**Lattice parameter a and Fermi velocity for a set of crystals of space group P3m1**

Calculations with PBE+D3(BJ), carried out in VASP, give the lattice parameter a and Fermi velocity of the 12 crystals of space group P3m1 listed below.

\begin{tabular}{lrr}
\hline
crystal & a (Å) & mean Fermi velocity (×10⁵ m/s) \\
\hline
InBiNF & 3.5133 & 10.47 \\
TaAsF & 2.8997 & 7.14 \\
AgBiNF & 3.5098 & 4.86 \\
NbSbCl & 3.1689 & 4.25 \\
InAgNF & 3.6910 & 3.58 \\
InAuAsBr & 4.3392 & 3.43 \\
TlAuS2 & 4.1643 & 3.03 \\
VSeS & 3.2176 & 2.99 \\
TaNF & 3.1675 & 2.19 \\
NbBrN & 3.2778 & 2.13 \\
VSbCl & 3.1988 & 1.92 \\
ZrTiBr2 & 3.3366 & 1.84 \\
\hline
\end{tabular}

No clear relation between lattice parameter a and Fermi velocity appears in this table. InBiNF and AgBiNF have nearly the same lattice parameter a, 3.5133 Å and 3.5098 Å, but clearly different Fermi velocity, 10.47 ×10⁵ m/s and 4.86 ×10⁵ m/s.

Averaged over the 5 crystals that contain fluorine, the Fermi velocity is 5.65 ×10⁵ m/s. For the remaining crystals the mean is 2.80 ×10⁵ m/s. The Fermi velocity spans from 1.84 ×10⁵ m/s for ZrTiBr2 up to 10.47 ×10⁵ m/s for InBiNF.